Using CP2K 2026.2 at the LDA level, we calculated the Poisson's ratio, volume per atom and elastic constant C33 of 14 crystals of space group R3m that contain sulfur. The results are tabulated below.

```
crystal    Poisson's ratio  volume per atom (Å³)  C33 (GPa)
Mo2TeSeS2            0.232                19.294      59.65
Hg2TeS               0.384                29.186      87.02
In2GeTe3S            0.284                26.357      49.33
SnPbSeS              0.255                25.036      90.70
Zn2TeS               0.303                22.895     125.43
Al4TeSe2S            0.244                24.554      33.49
Ga4TeSe2S            0.238                24.160      31.94
ZnHgSeS              0.354                23.196     122.39
BiPTe2S              0.247                25.991      45.45
Hg5Se2S3             0.385                26.091      96.33
Mo2TeSe2S            0.220                20.118      48.40
Cd2TeS               0.362                28.761      85.45
GaInS2               0.259                22.603      39.77
Sb2Te2S              0.252                28.049      63.08
```

Of the crystals listed, Hg5Se2S3 has the highest Poisson's ratio (0.385) and Mo2TeSe2S the lowest (0.220). As a rule, though not in every case, the Poisson's ratio is higher where the elastic constant C33 is higher. Mo2TeSeS2 and GaInS2 go against this tendency. Mo2TeSeS2 has the higher elastic constant C33 (59.65 GPa against 39.77 GPa), yet its Poisson's ratio is lower (0.232 against 0.259). The Poisson's ratio increases at each step along Zn2TeS 0.303, Cd2TeS 0.362, Hg2TeS 0.384, in which a single element is replaced by the next one down its group. As LDA generally underestimates volumes slightly, the densities it gives are usually a little high.